For 8 single layers, the table gives the electron affinity, ionisation energy and minimum direct gap, as calculated with HSE06 in VASP. Structural relaxation was done separately, with r2SCAN.

```
crystal,electron affinity (eV),ionisation energy (eV),minimum direct gap (eV)
PtO2,4.96,8.350,3.9
Zn3CdBr8,3.15,7.879,4.8
HfTiSe4,5.09,5.774,0.7
PbBi2Te4,4.35,5.823,1.7
CdBi2Te4,4.35,5.605,1.6
ZrHfSn2Se8,5.09,6.404,1.7
Pt2SnTe6,4.26,5.109,1.2
BP,4.03,5.400,1.4
```

In most cases, the crystal with the higher ionisation energy also has the larger minimum direct gap. This does not hold for HfTiSe4 and BP. The ionisation energy of HfTiSe4, 5.774 eV, exceeds the 5.400 eV of BP, but the minimum direct gap of HfTiSe4 is smaller: 0.7 eV against 1.4 eV. The minimum direct gap is largest for Zn3CdBr8 (4.8 eV) and smallest for HfTiSe4 (0.7 eV).